Computed effective electron mass and minimum direct gap of crystals of three elements

VASP 6.6.1 calculations at the PBE+D3(BJ) level provide the effective electron mass and minimum direct gap listed here for 9 crystals of three elements. r2SCAN was used beforehand to relax the crystal structures. The column for mean atomic mass is derived from the formula alone.

| crystal | structure | electron mass (mₑ) | minimum direct gap (eV) | mean atomic mass (u) |
|---|---|---|---|---|
| Ge4Se7S | C2 | 1.21 | 1.906 | 73 |
| MgSiO3 | P2_1/c | 0.43 | 4.889 | 20 |
| Al3AsP2 | P3m1 | 0.33 | 2.435 | 36 |
| Al2AsP | R3m | 0.32 | 2.248 | 40 |
| MgGa2O4 | Imma | 0.27 | 2.773 | 33 |
| In4Te5O | Cm | 0.15 | 0.686 | 111 |
| In4Te5S | Cm | 0.11 | 0.594 | 113 |
| Ga2HgSe4 | I-4 | 0.11 | 0.996 | 94 |
| Al4Sb3As | R3m | 0.11 | 0.439 | 69 |

In most cases, the crystals whose minimum direct gap is larger also have a larger effective electron mass. Against the tendency, MgGa2O4 has a larger minimum direct gap than Ge4Se7S (2.773 eV against 1.906 eV) and still an effective electron mass that is smaller, 0.27 mₑ against 1.21 mₑ.